## Fermi velocity and net spin moment per atom for a set of crystals that contain cobalt

Calculations with r2SCAN in GPAW were carried out for 10 crystals that contain cobalt, and the resulting Fermi velocity and net spin moment per atom are collected in the table.

| crystal | structure | mean Fermi velocity (×10⁵ m/s) | net moment per atom (μB) |
|---|---|---|---|
| InCoAgAu | F-43m | 9.426 | 0.5 |
| Al2Co | CdI2 type | 5.284 | 0.3 |
| Co2RuSi | Heusler | 5.150 | 1.2 |
| CoPt | P4/mmm | 4.636 | 1.2 |
| NbCo2Ni | P4/mmm | 3.729 | 0.2 |
| CoNi2 | CdI2 type | 3.669 | 1.1 |
| TaCo | WC type | 3.235 | 0.7 |
| Co2NiSi | Heusler | 3.213 | 0.8 |
| NbCo2Ir | Heusler | 3.161 | 1.1 |
| CrCo2Ge | Heusler | 2.874 | 1.0 |

The lowest Fermi velocity is obtained for CrCo2Ge (2.874 ×10⁵ m/s) and the highest Fermi velocity for InCoAgAu (9.426 ×10⁵ m/s). Within this table, net spin moment per atom cannot be predicted from Fermi velocity in any evident way.